# Summary of mean nearest-neighbour distance and Drude plasma energy for crystals that contain thallium

Listed below are 13 crystals that contain thallium together with their mean nearest-neighbour distance and Drude plasma energy. Each value comes from a calculation with PBE in VASP.

| crystal | structure | mean nearest-neighbour distance (Å) | Drude plasma energy (eV) |
|---|---|---|---|
| LaTl3 | Cu3Au type | 3.4661 | 5.4 |
| TlCu2S2 | I4/mmm | 2.5581 | 2.8 |
| SrTl | CsCl type | 3.5687 | 5.4 |
| TlBi2 | P6/mmm | 3.3573 | 7.3 |
| NaTl | Fd-3m | 3.3264 | 4.0 |
| CaTl3 | Cu3Au type | 3.4618 | 7.1 |
| TlCo2S2 | I4/mmm | 2.4397 | 3.5 |
| Sc3TlB | Pm-3m | 2.5398 | 2.6 |
| LuTl3 | Cu3Au type | 3.3629 | 6.6 |
| TlNi2S2 | I4/mmm | 2.4733 | 3.8 |
| YTl3 | Cu3Au type | 3.3794 | 6.2 |
| LiMg2Tl | Heusler | 3.0274 | 4.8 |
| TlNi2Se2 | I4/mmm | 2.5849 | 3.8 |

At the upper end of the Drude plasma energy values is TlBi2, with 7.3 eV. At the lower end is Sc3TlB, with 2.6 eV. In most cases, a higher Drude plasma energy goes together with a larger mean nearest-neighbour distance. One exception: TlBi2 has a higher Drude plasma energy than SrTl (7.3 eV against 5.4 eV), while the mean nearest-neighbour distance of TlBi2 is smaller (3.3573 Å against 3.5687 Å). The same departure from the tendency is seen for LuTl3 relative to LaTl3. LuTl3 has a higher Drude plasma energy, 6.6 eV as opposed to 5.4 eV. Its mean nearest-neighbour distance is nevertheless smaller, at 3.3629 Å compared with 3.4661 Å for LaTl3. The mean Drude plasma energy is 3.4 eV for the 3 crystals that contain sulfur, and 5.3 eV for all the others.